Computed distance to the site's neighbours and change in volume per atom across point defects in crystals that contain titanium

For 16 point defects in crystals that contain titanium, the distance to the site's neighbours and change in volume per atom were calculated with PBE+D3(BJ) using the unnamed plane-wave code. The results are given below.

| crystal | crystal structure | defect | mean distance to neighbours (Å) | change in volume (%) |
|---|---|---|---|---|
| TiTaMo2S8 | Pmm2 | As-doped, cell of 48 atoms | 2.73 | 0.26 |
| TiSe2 | CdI2 type | Al-doped, cell of 27 atoms | 2.54 | 0.94 |
| TiS3 | P2_1/m | P-doped, cell of 32 atoms | 2.57 | −0.41 |
| TiCl3 | R-3 | 12.5% Cd | 2.61 | 3.40 |
| TiSnSe2S2 | P3m1 | Sb-doped, cell of 24 atoms | 2.65 | 3.42 |
| Ti2VSe2S4 | P3m1 | Sb-doped, cell of 36 atoms | 2.87 | 0.16 |
| LiTi3S6 | P-3m1 | Pb-doped, cell of 30 atoms | 2.68 | 3.79 |
| TiSn2Se3S3 | P3m1 | Bi-doped, cell of 36 atoms | 2.75 | 0.90 |
| ZrTiS4 | P-3m1 | V-doped, cell of 24 atoms | 2.40 | −1.42 |
| TiReMo2S8 | Pmm2 | P-doped, cell of 24 atoms | 2.43 | −0.60 |
| HfTiTe4 | P-3m1 | Nb-doped, cell of 24 atoms | 2.82 | −1.80 |
| Ti3SeS5 | P3m1 | As-doped, cell of 36 atoms | 2.58 | −0.34 |
| TiSn3Se4S4 | P3m1 | Zr-doped, cell of 48 atoms | 2.64 | 0.12 |
| TiNbW2Se4S4 | P-6m2 | 25% Sb | 2.91 | 0.55 |
| Zr3TiSe7S | P3m1 | Sb-doped, cell of 36 atoms | 2.93 | −0.36 |
| Ti2Se3S | P3m1 | I-doped, cell of 24 atoms | 2.78 | 3.41 |

The largest distance to the site's neighbours in the table belongs to Sb-doped Zr3TiSe7S, at 2.93 Å. The smallest distance to the site's neighbours belongs to V-doped ZrTiS4, at 2.40 Å. Within this set, the change in volume per atom does not follow the distance to the site's neighbours in any clear way.